### Results for films with (100) faces: surface energy, mean nearest-neighbour distance, work function and density of states near the Fermi level

Calculations with PBE in SIESTA 5.4.2 give the surface energy, mean nearest-neighbour distance, work function and density of states near the Fermi level for each of the 19 films with (100) faces in the table.

| crystal | crystal structure | film | surface energy (J/m²) | mean nearest-neighbour distance (Å) | work function (eV) | DOS within 0.2 eV of the Fermi level (states/eV per atom) |
|---|---|---|---|---|---|---|
| RhIrO4(100) | Cmmm | 6.4 Å | 1.67 | 1.959 | 6.08 | 0.9 |
| VPt3(100) | I4/mmm | 3.8 Å | 2.31 | 2.564 | 5.06 | 1.2 |
| Ni2PI(100) | Pmn2_1 | 3.5 Å | 0.30 | 2.200 | 4.81 | 0.6 |
| TiNbO4(100) | Cmmm | 6.6 Å | 0.52 | 1.918 | 4.72 | 0.5 |
| NiIrGe2(100) | Pmn2_1 | 3.6 Å | 1.30 | 2.435 | 4.64 | 0.7 |
| NiIrSi2(100) | Pmn2_1 | 5.2 Å | 2.10 | 2.320 | 4.58 | 0.5 |
| Ni2Ge(100) | Pnma | 7.7 Å | 1.50 | 2.381 | 4.41 | 0.8 |
| NiPdGe2(100) | Pmn2_1 | 8.8 Å | 1.27 | 2.425 | 4.37 | 0.5 |
| BaNiCuAs2(100) | I-4m2 | 4.2 Å | 0.77 | 2.502 | 4.35 | 0.6 |
| HfCo2Si2(100) | I4/mmm | 5.5 Å | 2.69 | 2.339 | 4.29 | 1.0 |
| ZrCo2Si2(100) | I4/mmm | 7.4 Å | 2.71 | 2.355 | 4.26 | 1.0 |
| HfNi2Si2(100) | I4/mmm | 3.7 Å | 2.18 | 2.347 | 4.24 | 0.6 |
| CoCu2(100) | I4/mmm | 4.9 Å | 2.16 | 2.368 | 4.09 | 0.8 |
| Al3Sn(100) | I4/mmm | 6.4 Å | 0.58 | 2.973 | 3.98 | 0.5 |
| LaPd2Ge2(100) | I4/mmm | 4.4 Å | 1.14 | 2.613 | 3.83 | 0.8 |
| TiSi2(100) | Fddd | 6.0 Å | 2.18 | 2.504 | 3.80 | 0.7 |
| TaWMo(100) | Fmm2 | 7.9 Å | 3.66 | 2.629 | 3.38 | 1.0 |
| NbMo2(100) | Fmmm | 8.0 Å | 3.22 | 2.588 | 3.34 | 1.1 |
| TiCu(100) | P4/nmm | 7.8 Å | 2.28 | 2.579 | 2.99 | 1.0 |

The work function mostly runs against the mean nearest-neighbour distance: crystals with a larger mean nearest-neighbour distance generally show a smaller work function. The trend does not hold for VPt3(100) and HfCo2Si2(100). Although VPt3(100) has the larger mean nearest-neighbour distance, 2.564 Å compared with 2.339 Å, its work function of 5.06 eV is larger than that of HfCo2Si2(100), 4.29 eV. Of the crystals in the table, Al3Sn(100) has the largest mean nearest-neighbour distance (2.973 Å) and TiNbO4(100) has the smallest mean nearest-neighbour distance (1.918 Å).